Ionisation energy, minimum direct gap and electron affinity, computed for films that contain oxygen

This table contains 10 films that contain oxygen with their ionisation energy, minimum direct gap and electron affinity, calculated with HSE06@PBE in GPAW. Structure relaxation was carried out with PBEsol prior to the calculations reported here.

```
crystal         crystal structure                    film  ionisation energy (eV)  minimum direct gap (eV)  electron affinity (eV)
Li2TaNbO6(010)               Amm2                   9.8 Å                   8.770                      5.1                   3.669
Si5Se2O8(0001)                  –  9 Å, Se at the surface                   7.170                      3.6                   3.606
ZrO2(110)                I4_1/amd                   5.6 Å                   7.920                      5.8                   2.099
MgZn3O4(11-20)               P3m1                   4.9 Å                   7.308                      3.7                   3.658
Ga3NO3(0001)               P6_3/m                   6.2 Å                   7.285                      3.0                   4.275
Y2Si2O7(010)               P2_1/c                  10.8 Å                   7.829                      5.9                   1.928
Ge2PNO(010)                    Cc                  12.4 Å                   6.218                      2.3                   4.004
SiCO4(110)                 C222_1                   4.4 Å                   9.975                      8.6                   1.560
TaAlO4(100)                  C2/m                   5.8 Å                   8.914                      6.3                   2.591
NbGaO4(001)                  C2/m                  18.9 Å                   8.101                      5.6                   2.791
```

- A larger minimum direct gap mostly goes with a smaller electron affinity.
- The tendency does not hold for Li2TaNbO6(010) compared with Si5Se2O8(0001). Although Li2TaNbO6(010) has the larger minimum direct gap (5.1 eV, against 3.6 eV for Si5Se2O8(0001)), its electron affinity of 3.669 eV is larger than the 3.606 eV of Si5Se2O8(0001).
- Crystals that contain silicon (3 entries) have a mean electron affinity of 2.365 eV, the others one of 3.298 eV.
- The largest electron affinity in the table is that of Ga3NO3(0001) (4.275 eV), the smallest that of SiCO4(110) (1.560 eV).